**Computed values of net spin moments per atom for crystals of space group P-1**

Listed below are 9 crystals of space group P-1 with their net spin moments per atom. The values were calculated in VASP at the r2SCAN level. The geometries used here came from an earlier relaxation with PBE+U. The column of mean atomic mass was derived from the formulas alone.

```
crystal       net moment per atom (μB)  mean atomic mass (u)
Rb6CoGe2O8                         0.2                  49.7
Fe3WO6                             0.0                  44.7
Cs2Li2CrO4                         0.2                  44.0
Sr4VMo2O12                         0.1                  41.3
Sr2Zn5Fe2F18                       0.3                  35.4
FeSnB2O6                           0.4                  29.2
LiV8GaO16                          0.0                  28.5
Li2Cr3CoO8                         0.5                  25.5
Li3MnB3O7                          0.0                  15.7
```

Sorting the crystals by mean atomic mass did not bring the net spin moments per atom into any clear order.